The following values of maximum zone-centre phonon frequency without LO shift and mean nearest-neighbour distance for 15 crystals that contain vanadium are calculated, not measured. The calculations used SevenNet-l3i5 as implemented in SevenNet.

| crystal | max. phonon at Γ, no LO shift (cm⁻¹) | mean nearest-neighbour distance (Å) |
|---|---|---|
| VAl2Ge (P4/mmm) | 305 | 2.754 |
| VFeCu2Sb2 (P4mm) | 244 | 2.652 |
| Ti2VSi6 (Fmmm) | 375 | 2.570 |
| V2Mn (CdI2 type) | 231 | 2.522 |
| TiVSi4 (F222) | 447 | 2.505 |
| HfVSiC (R3m) | 621 | 2.244 |
| Zr2VN3 (Immm) | 523 | 2.177 |
| VAl3N (Pm-3m) | 467 | 2.171 |
| TaVN2 (P-6m2) | 745 | 2.128 |
| TiVN2 (Pmm2) | 653 | 2.082 |
| TiNbVN3 (Imm2) | 575 | 2.079 |
| VN (WC type) | 486 | 2.064 |
| HfV3N4 (P4/mmm) | 634 | 2.056 |
| VMnO4 (Cmmm) | 667 | 1.926 |
| VAlO4 (P6_3mc) | 1022 | 1.733 |

The maximum zone-centre phonon frequency without LO shift ranges from 231 cm⁻¹ for V2Mn to 1022 cm⁻¹ for VAlO4. The maximum zone-centre phonon frequency without LO shift and the mean nearest-neighbour distance tend to move in opposite directions across the table. HfVSiC does not follow this pattern: its mean nearest-neighbour distance is larger than that of VN (2.244 Å against 2.064 Å), yet its maximum zone-centre phonon frequency without LO shift is higher (621 cm⁻¹ against 486 cm⁻¹). Comparing TaVN2 with HfV3N4 gives a further exception. Although the mean nearest-neighbour distance is larger for TaVN2 (2.128 Å) than for HfV3N4 (2.056 Å), the maximum zone-centre phonon frequency without LO shift of TaVN2 (745 cm⁻¹) is higher than that of HfV3N4 (634 cm⁻¹).